The following table gives calculated values of mean nearest-neighbour distance, electron affinity and surface energy for 13 films with (100) faces. All values were obtained with LDA in the unnamed plane-wave code.

\begin{tabular}{lrrrrr}
\hline
crystal & crystal structure & film & mean nearest-neighbour distance (Å) & electron affinity (eV) & surface energy (J/m²) \\
\hline
HfO2(100) & P4\_2/nmc & 3.5 Å & 1.9650 & 2.546 & 1.205 \\
Sr2HfSnO6(100) & I4/m & 5.6 Å & 2.0610 & 2.698 & 1.300 \\
Sr2ZrTiO6(100) & I4/m & 8.3 Å & 2.0216 & 3.378 & 1.328 \\
Y4Te4SeS(100) & Imm2 & 6.7 Å & 2.7747 & 3.859 & 0.753 \\
In4Se3(100) & Pnnm & 12.1 Å & 2.7293 & 4.357 & 0.468 \\
BaBiClO2(100) & Cmcm & 11.6 Å & 2.4025 & 4.426 & 1.023 \\
SrLaCuO4(100) & I4mm & 3.8 Å & 2.0662 & 4.581 & 1.124 \\
Al2GaInN4(100) & I-4 & 11.3 Å & 1.8655 & 4.675 & 2.805 \\
Te5Se(100) & C2 & 11.8 Å & 2.7220 & 4.676 & 0.592 \\
GaIn3Te4(100) & I-42m & 12.3 Å & 2.8289 & 4.808 & 0.279 \\
TiO2(100) & C2/m & 17.3 Å & 1.8296 & 4.987 & 0.995 \\
Cs2TiIBrCl4(100) & I4mm & 14.8 Å & 2.6333 & 5.037 & 0.158 \\
Sc2SeS2(100) & I-4m2 & 5.7 Å & 2.4099 & 5.543 & 0.648 \\
\hline
\end{tabular}

At the extremes of the table are GaIn3Te4(100), whose mean nearest-neighbour distance of 2.8289 Å is the largest mean nearest-neighbour distance listed, and TiO2(100), whose mean nearest-neighbour distance of 1.8296 Å is the smallest mean nearest-neighbour distance. Crystals with a higher surface energy tend, on the whole, to have a smaller mean nearest-neighbour distance. Sr2HfSnO6(100) departs from this trend. Its surface energy is higher than that of TiO2(100) (1.300 J/m² against 0.995 J/m²), yet its mean nearest-neighbour distance is larger (2.0610 Å against 1.8296 Å).